Calculated elastic constant C13, volume per atom and elastic constant C44 of crystals of three elements

For 9 crystals of three elements, the elastic constant C13, volume per atom and elastic constant C44 were calculated with SevenNet-l3i5 using SevenNet 0.13.0. The results are collected in the following table.

```
crystal,C13 (GPa),volume per atom (Å³),C44 (GPa)
YInN2 (R-3m),97.47,13.81,66
Al3CuAg (P3m1),66.42,16.72,18
TaCo2Ir (P4/mmm),191.78,13.25,89
TaNbN2 (P4/mmm),219.58,10.90,2
Ti3AlN2 (P6_3/mmc),112.88,11.99,88
Fe6CoPt (P4/mmm),217.11,12.11,96
CuAgCl2 (P4/mmm),47.80,19.85,8
LiCuBr2 (P4/mmm),30.62,19.91,18
Mg3Ni8Pd (P-4m2),109.69,12.99,68
```

Across the table, the elastic constant C13 tends to decrease as the volume per atom increases, though not in every case. Not every pair follows the trend, however. TaCo2Ir has a larger volume per atom than Ti3AlN2, with 13.25 Å³ compared with 11.99 Å³, but its elastic constant C13 of 191.78 GPa is higher than the 112.88 GPa of Ti3AlN2. Dividing the table into the 3 crystals that contain copper and the remainder gives mean volumes per atom of 18.83 Å³ and 12.51 Å³, respectively.